Using PBE+D3(BJ) in VASP 6.6.1, we calculated the minimum direct gap and Young's modulus of 16 crystals of space group Pm, which the table below summarizes.

```
crystal     minimum direct gap (eV)  Young's modulus (GPa)
ZrHfP2Cl2                      1.81                  53.15
ZnSn5O6                        1.68                  54.86
TaReS4                         1.38                 108.12
Al4Te2SeS                      0.99                  40.00
HfTiAs2Br2                     0.99                  54.26
Ga4Se3S                        0.95                  48.80
PtSnSeS3                       0.88                  71.10
ScNbP2I2                       0.77                  34.80
HfPtSe2S2                      0.72                  62.54
ZrTiS6                         0.63                  66.08
NbAlAs2Br2                     0.60                  27.45
Ga4Te2SeS                      0.59                  43.44
ZrHfSe3S                       0.49                  64.62
In4Se3S                        0.38                  38.16
Hf2PS2Cl                       0.28                  59.50
Zr3HfSe6S2                     0.27                  64.71
```

Values of the Young's modulus lie between 27.45 GPa, for NbAlAs2Br2, and 108.12 GPa, for TaReS4. In this table, the minimum direct gap and the Young's modulus vary largely independently of each other.